The mean nearest-neighbour distance, density and minimum direct gap in this table rest on calculations with revPBE in Quantum ESPRESSO and cover 10 crystals of three elements.

```
crystal                    mean nearest-neighbour distance (Å)  density (g/cm³)  minimum direct gap (eV)
Mg2SeS (P3m1)                                             2.52              2.6                      2.8
LiInS2 (I-42d)                                            2.49              3.2                      2.2
ScAl5N6 (R32)                                             1.94              3.4                      2.8
LiInSe2 (I-42d)                                           2.62              4.2                      1.6
LiInTe2 (I-42d)                                           2.83              4.5                      1.4
ZnAl2Se4 (spinel)                                         2.53              4.6                      1.4
CaHfO3 (cubic perovskite)                                 2.23              6.3                      4.1
ZrPdSn (half-Heusler)                                     2.78              7.9                      1.0
LaLuO3 (P3m1)                                             2.27              8.0                      4.5
HfPbO3 (cubic perovskite)                                 2.27              9.8                      2.5
```

At 4.5 eV, the minimum direct gap of LaLuO3 is the largest in the table. The smallest minimum direct gap belongs to ZrPdSn, with 1.0 eV. The minimum direct gap and the mean nearest-neighbour distance mostly run in opposite directions: a larger minimum direct gap usually comes with a smaller mean nearest-neighbour distance.

Compared with ScAl5N6, LaLuO3 has a larger minimum direct gap (4.5 eV against 2.8 eV) and still a mean nearest-neighbour distance that is larger (2.27 Å against 1.94 Å). Averaged over the 3 crystals that contain oxygen, the minimum direct gap is 3.7 eV. The remaining crystals average 1.9 eV.